For 13 crystals that contain sodium, the mean nearest-neighbour distance, band gap and bulk modulus were calculated with PBEsol in Quantum ESPRESSO and are given in the table. Calculations of this kind do not show whether all of these crystals can be made. Some of them exist only on paper.

| crystal | structure | mean nearest-neighbour distance (Å) | band gap (eV) | bulk modulus (GPa) |
|---|---|---|---|---|
| NaSbN2 | R-3m | 2.2530 | 1.58 | 108 |
| NaAuTe | P6_3/mmc | 2.9242 | 0.00 | 36 |
| RbNa5 | P-3m1 | 3.6549 | 0.00 | 5 |
| KNa | CsCl type | 4.0545 | 0.00 | 5 |
| BaNaF3 | cubic perovskite | 2.2778 | 6.06 | 62 |
| Na2MgSeS | I2_12_12_1 | 2.6581 | 2.41 | 25 |
| NaScF4 | R-3m | 2.1218 | 6.32 | 66 |
| NaTi2BiO6 | P4mm | 1.9547 | 2.44 | 80 |
| KNaTe | P4/nmm | 3.2365 | 1.98 | 18 |
| NaNO3 | R-3c | 1.4855 | 3.05 | 29 |
| NaLiAl2O4 | C2/m | 1.9907 | 5.51 | 146 |
| Na2LiPb | F-43m | 3.1838 | 0.00 | 20 |
| NaAg2 | cubic Laves | 2.9376 | 0.00 | 58 |

- Of all entries, KNa has the largest mean nearest-neighbour distance (4.0545 Å) and NaNO3 the smallest mean nearest-neighbour distance (1.4855 Å).
- The bulk modulus tends to fall as the mean nearest-neighbour distance rises across the table.
- Compared with NaNO3, NaSbN2 goes against the tendency. Its mean nearest-neighbour distance is larger (2.2530 Å against 1.4855 Å), but its bulk modulus is higher (108 GPa against 29 GPa).
- NaTi2BiO6 and NaLiAl2O4 have nearly the same mean nearest-neighbour distance (1.9547 Å and 1.9907 Å) but clearly different bulk moduli (80 GPa and 146 GPa).